### Calculated density, band gap and mean nearest-neighbour distance for crystals that contain selenium

For 12 crystals that contain selenium, rSCAN calculations in VASP 6.6.1 yield the density, band gap and mean nearest-neighbour distance shown in the table.

| crystal | structure | density (g/cm³) | band gap (eV) | mean nearest-neighbour distance (Å) |
|---|---|---|---|---|
| HgSnTeSe | Pmm2 | 7.472 | 0.00 | 2.84 |
| CdHgTeSe | R3m | 6.680 | 0.00 | 2.72 |
| CdHgTeSe | P3m1 | 6.639 | 0.00 | 2.71 |
| PbSe2 | Pbcn | 6.476 | 0.26 | 2.62 |
| Sn4Pb2Se3S3 | Pm | 6.203 | 0.69 | 2.78 |
| CdSe2 | Pa-3 | 6.011 | 1.00 | 2.52 |
| GeSe2 | Pbcn | 5.185 | 0.00 | 2.49 |
| ScSe | rock salt | 5.053 | 0.00 | 2.73 |
| Be4Te3Se | P-43m | 4.873 | 2.33 | 2.35 |
| Be2TeSe | P-4m2 | 4.703 | 2.25 | 2.31 |
| SrSe | rock salt | 4.483 | 2.61 | 3.14 |
| ZrSnSe2S2 | P-4 | 3.811 | 1.35 | 2.46 |

In general, where the density is higher, the band gap is smaller. Compare PbSe2 and GeSe2. The density of PbSe2 is higher, 6.476 g/cm³ against 5.185 g/cm³, yet its band gap of 0.26 eV is larger than the 0.00 eV of GeSe2. The pair of Sn4Pb2Se3S3 and ScSe likewise runs against the trend. Although Sn4Pb2Se3S3 has a higher density (6.203 g/cm³, against 5.053 g/cm³), its band gap is larger, at 0.69 eV compared with 0.00 eV for ScSe.